For 14 crystals that contain vanadium, density, mean nearest-neighbour distance and formation energy were computed using PW91 in SIESTA, and the results are collected below. The column for mean atomic mass is taken from the formula of each crystal.

| crystal | structure | mean atomic mass (u) | density (g/cm³) | mean nearest-neighbour distance (Å) | formation energy (eV/atom) |
|---|---|---|---|---|---|
| TaVO5 | Pmc2_1 | 44.56 | 4.688 | 1.781 | -2.608 |
| Ti2V | P-6m2 | 48.89 | 5.087 | 2.642 | 0.086 |
| VSiC2 | P3m1 | 25.76 | 3.823 | 1.921 | -0.025 |
| Zr2V | P-6m2 | 77.80 | 6.451 | 2.851 | 0.250 |
| V3W | Fm-3m | 84.17 | 9.840 | 2.642 | -0.046 |
| SrCaScVO6 | I-4 | 31.96 | 4.391 | 2.039 | -3.141 |
| TaVN2 | P-6 | 64.98 | 10.300 | 2.048 | -1.333 |
| Ti4VCN4 | R3m | 31.04 | 5.403 | 2.108 | -1.729 |
| ScV2BrN2 | P-6m2 | 42.46 | 5.339 | 2.118 | -1.190 |
| TaVN2 | Imm2 | 64.98 | 10.871 | 2.147 | -1.403 |
| Ti3VC2N2 | Cm | 30.82 | 5.289 | 2.102 | -1.363 |
| HfTaV4 | R-3m | 93.87 | 9.882 | 2.669 | -0.028 |
| VW3 | Fm-3m | 150.62 | 16.083 | 2.723 | -0.092 |
| V3Ga | Cmmm | 55.64 | 6.619 | 2.612 | -0.075 |

At 2.851 Å, the mean nearest-neighbour distance of Zr2V is the largest in the set, while TaVO5 sits at the bottom with 1.781 Å. A higher mean atomic mass tends to come with a larger mean nearest-neighbour distance in this set.

TaVO5 and Ti3VC2N2 go against this: TaVO5 has the higher mean atomic mass (44.56 u against 30.82 u), yet its mean nearest-neighbour distance is smaller, 1.781 Å against 2.102 Å. Compare TaVN2 (P-6) with ScV2BrN2 as well. The mean atomic mass of TaVN2 (P-6) is higher (64.98 u vs 42.46 u), while the mean nearest-neighbour distance of TaVN2 (P-6) is smaller (2.048 Å vs 2.118 Å).